**Point defects in crystals that contain gold compared by change in volume per atom and distance to the site's neighbours**

The table lists the change in volume per atom and distance to the site's neighbours of 9 point defects in crystals that contain gold, all calculated with r2SCAN in VASP.

| crystal | crystal structure | defect | change in volume (%) | mean distance to neighbours (Å) |
|---|---|---|---|---|
| LiAuSn2 | P-3m1 | In-doped, cell of 36 atoms | 1.83 | 3.01 |
| AuPS4 | I-4 | Hg-doped, cell of 24 atoms | 3.13 | 2.57 |
| InAu3 | Pmmn | 25% Ga | -1.17 | 2.92 |
| Au3Pt4 | R-3m | 6.25% Pd | -0.12 | 2.83 |
| SrAu5 | P6/mmm | 16.7% Cs | 1.48 | 3.61 |
| AgAuTe4 | P2/c | 6.25% Se | -1.16 | 2.87 |
| Au2Bi | cubic Laves | 6.25% Cd | 0.80 | 2.83 |
| Au2Pb | cubic Laves | Sb-doped, cell of 24 atoms | -0.20 | 3.36 |
| NaAuTe | P6_3/mmc | Zn-doped, cell of 24 atoms | -1.75 | 2.70 |

The largest distance to the site's neighbours belongs to SrAu5 with 16.7% Cs, at 3.61 Å, and the smallest distance to the site's neighbours to Hg-doped AuPS4, at 2.57 Å. There is no clear pattern between change in volume per atom and distance to the site's neighbours across these crystals.